Electron affinity and mean nearest-neighbour distance for a set of films with (100) faces

Below are the electron affinity and mean nearest-neighbour distance of 9 films with (100) faces. They come from AM05 calculations in SIESTA 5.4.2.

```json
[
  {"crystal": "NbCuO3(100)", "crystal structure": "C2/m", "film": "5.1 Å", "electron affinity (eV)": 4.270, "mean nearest-neighbour distance (Å)": 1.84},
  {"crystal": "AlGa3O6(100)", "crystal structure": "–", "film": "12 Å, Al at the surface", "electron affinity (eV)": 4.435, "mean nearest-neighbour distance (Å)": 1.87},
  {"crystal": "Ga2O3(100)", "crystal structure": "–", "film": "12 Å, Ga at the surface", "electron affinity (eV)": 5.059, "mean nearest-neighbour distance (Å)": 1.88},
  {"crystal": "TiSnO4(100)", "crystal structure": "I-4m2", "film": "7.8 Å", "electron affinity (eV)": 4.584, "mean nearest-neighbour distance (Å)": 1.93},
  {"crystal": "Si3Sn2C(100)", "crystal structure": "Imm2", "film": "11.2 Å", "electron affinity (eV)": 4.431, "mean nearest-neighbour distance (Å)": 2.16},
  {"crystal": "SrZnNF(100)", "crystal structure": "P4/nmm", "film": "7.3 Å", "electron affinity (eV)": 3.091, "mean nearest-neighbour distance (Å)": 2.17},
  {"crystal": "Zn5TeSe2S2(100)", "crystal structure": "I-4m2", "film": "8.1 Å", "electron affinity (eV)": 3.361, "mean nearest-neighbour distance (Å)": 2.39},
  {"crystal": "Cd2SeS(100)", "crystal structure": "Pmn2_1", "film": "8.6 Å", "electron affinity (eV)": 4.038, "mean nearest-neighbour distance (Å)": 2.52},
  {"crystal": "BaIF(100)", "crystal structure": "P4/nmm", "film": "13.8 Å", "electron affinity (eV)": 0.745, "mean nearest-neighbour distance (Å)": 2.92}
]
```

In most cases, a larger electron affinity goes with a smaller mean nearest-neighbour distance. An exception is TiSnO4(100). Its electron affinity of 4.584 eV is larger than the 4.270 eV of NbCuO3(100). Its mean nearest-neighbour distance of 1.93 Å is larger than the 1.84 Å of NbCuO3(100). The 4 crystals that contain oxygen have a mean electron affinity of 4.587 eV. The others have a mean of 3.133 eV.